The heat capacity at 300 K and elastic constant C33 given here for 10 crystals of space group I4mm are results of PET-OMAD-S calculations run in UPET 0.3.1.

\begin{tabular}{lrr}
\hline
crystal & isobaric heat capacity at 300 K (J/(K·mol of atoms)) & C33 (GPa) \\
\hline
HfTaNbC3 & 18.80 & 599.40 \\
TiTaNbC3 & 18.21 & 575.07 \\
Hf2NbC2N & 19.20 & 530.13 \\
ZrHf2C2N & 19.25 & 528.53 \\
WSiGe & 22.80 & 451.60 \\
MoSiGe & 22.64 & 412.12 \\
VSiGe & 22.53 & 332.31 \\
ZrIrSi3 & 22.90 & 290.95 \\
LaIrSi3 & 23.10 & 216.88 \\
CaIrSi3 & 22.86 & 190.84 \\
\hline
\end{tabular}

Crystals with a higher elastic constant C33 tend to have a lower heat capacity at 300 K. Compared with VSiGe, WSiGe goes against the tendency. Its elastic constant C33 is higher (451.60 GPa against 332.31 GPa), but its heat capacity at 300 K is higher (22.80 J/(K·mol of atoms) against 22.53 J/(K·mol of atoms)). Among these crystals, the elastic constant C33 is highest for HfTaNbC3 (599.40 GPa) and lowest for CaIrSi3 (190.84 GPa).